Here we report calculated ionisation energy and minimum direct gap for 9 sheets that contain bismuth. All values come from HSE06@PBE calculations run in GPAW 26.7.0. Before the calculations reported here, each structure was relaxed with PBE.

| crystal | ionisation energy (eV) | minimum direct gap (eV) |
|---|---|---|
| InGeBiSe4 | 5.94 | 1.288 |
| GeBiSbSe4 | 5.79 | 1.380 |
| Bi5SbSe9 | 6.16 | 1.479 |
| Bi5SbTe9 | 5.60 | 1.567 |
| Bi5SbS9 | 6.57 | 1.703 |
| Bi4Se3S3 | 6.19 | 1.969 |
| InBiS3 | 7.06 | 2.611 |
| LuBiI6 | 7.12 | 3.853 |
| LiBiCl4 | 8.21 | 4.088 |

LiBiCl4 has the largest minimum direct gap in the table, at 4.088 eV, and InGeBiSe4 has the smallest minimum direct gap, at 1.288 eV. Crystals with a larger minimum direct gap tend to have a higher ionisation energy as well, though not necessarily without exceptions.

Compare Bi5SbTe9 and InGeBiSe4. Bi5SbTe9 has the larger minimum direct gap, 1.567 eV against 1.288 eV, yet the ionisation energy of Bi5SbTe9, at 5.60 eV, is lower than the 5.94 eV of InGeBiSe4. Of the crystals listed, 4 contain selenium. Their minimum direct gap averages 1.529 eV, against 2.764 eV for the remaining ones.